# Values of density and mean nearest-neighbour distance in crystals of three elements

Here are 9 crystals of three elements with their density and mean nearest-neighbour distance. The values were calculated with PET-OMat-S+D3(BJ), using UPET. Unlike the other columns, the mean atomic mass is simply worked out from the formula and is not a computed result.

```
crystal  structure  density (g/cm³)  mean atomic mass (u)  mean nearest-neighbour distance (Å)
SrIn2S4       Cccm              4.2                 63.64                               2.5447
Hf3SiO8        R-3              9.3                 57.63                               1.9029
SnSiO4    I4_1/amd              5.4                 35.13                               1.7160
TiFe2Sn    Heusler              8.7                 69.57                               2.5871
HfTiO4      I4_1/a              7.6                 48.39                               1.8999
SnSiO4          C2              3.3                 35.13                               1.7069
Hf3TiO8      P-43m              9.2                 59.28                               1.9950
LiScTe2        R3m              4.0                 76.77                               2.7072
VPO5          C2/m              3.2                 23.13                               1.5597
```

The mean atomic mass and the mean nearest-neighbour distance mostly move together in this table, with a higher mean atomic mass usually meaning a larger mean nearest-neighbour distance. The mean nearest-neighbour distance ranges from 1.5597 Å for VPO5 up to 2.7072 Å for LiScTe2.